# Calculated values: shear modulus, volume per atom and bulk modulus of crystals of space group Amm2

For 11 crystals of space group Amm2, the table gives the shear modulus, volume per atom and bulk modulus as calculated with MACE-MPA-0 in MACE.

\begin{tabular}{lrrr}
\hline
crystal & shear modulus (GPa) & volume per atom (Å³) & bulk modulus (GPa) \\
\hline
TiNbAl4 & 78.66 & 15.92 & 139.7 \\
Ba2TiRuO6 & 63.08 & 13.41 & 133.9 \\
Ca4Mg7Zn & 17.73 & 27.29 & 31.2 \\
Al2Ga2Sb3P & 27.35 & 27.34 & 53.9 \\
Ba3ZrHfSnO9 & 87.48 & 14.97 & 145.2 \\
Al3CoRhRu & 119.90 & 12.98 & 194.4 \\
BaSrCu2O4 & 35.05 & 15.96 & 85.3 \\
Cu6SbAsSe8 & 15.41 & 22.93 & 53.8 \\
Mg2ZnCdSeS3 & 19.59 & 24.06 & 52.7 \\
YTi2CoH6 & 45.27 & 8.60 & 110.8 \\
HfTiNb2Si8 & 94.46 & 15.12 & 166.1 \\
\hline
\end{tabular}

- A larger volume per atom mostly goes with a lower bulk modulus.
- HfTiNb2Si8 runs against this tendency: its volume per atom is larger than that of YTi2CoH6 (15.12 Å³ vs. 8.60 Å³), but its bulk modulus is higher (166.1 GPa vs. 110.8 GPa).
- The 4 crystals that contain titanium have a mean volume per atom of 13.26 Å³, the others one of 20.79 Å³.
- The volume per atom is largest for Al2Ga2Sb3P (27.34 Å³) and smallest for YTi2CoH6 (8.60 Å³).